## A table of distance to the site's neighbours and change in volume per atom for lead-doped crystals that contain sulfur

Using the unnamed code with r2SCAN+rVV10, the distance to the site's neighbours and change in volume per atom were calculated for 11 lead-doped crystals that contain sulfur. The table below shows what came out.

```
crystal,crystal structure,defect,mean distance to neighbours (Å),change in volume (%)
InS,Pnnm,"Pb-doped, cell of 32 atoms",2.79,-0.7
CdAg2SnSeS3,Cm,"Pb-doped, cell of 32 atoms",2.86,0.7
ZnAg2SnS4,I-42m,"Pb-doped, cell of 32 atoms",2.53,0.8
Ga2In2Se3S,P3m1,"Pb-doped, +1% biaxial strain in the (0001) plane, cell of 32 atoms",2.82,0.9
Ga3InS4,P3m1,"Pb-doped, cell of 32 atoms",2.68,1.2
CuInS2,P-4m2,"Pb-doped, cell of 32 atoms",2.70,1.8
Ga3InTeS3,P3m1,"Pb-doped, cell of 32 atoms",2.94,1.9
GaCdSbS,R3m,"Pb-doped, cell of 28 atoms",2.83,3.1
AlAgS2,P3m1,"Pb-doped, cell of 36 atoms",2.71,3.3
ZnS,zinc blende,"Pb-doped, cell of 32 atoms",2.75,3.9
GaCuS2,I-42d,"Pb-doped, cell of 32 atoms",2.74,5.9
```

Among these crystals, the change in volume per atom is largest for Pb-doped GaCuS2, where it reaches 5.9 %. It is smallest for Pb-doped InS, at -0.7 %. It is natural to ask whether the distance to the site's neighbours and the change in volume per atom are linked. For the crystals in this table, there is no clear sign that they are. Taking the mean change in volume per atom over the 5 crystals that contain indium gives 1.0 %. For the remaining crystals, the mean is 3.0 %.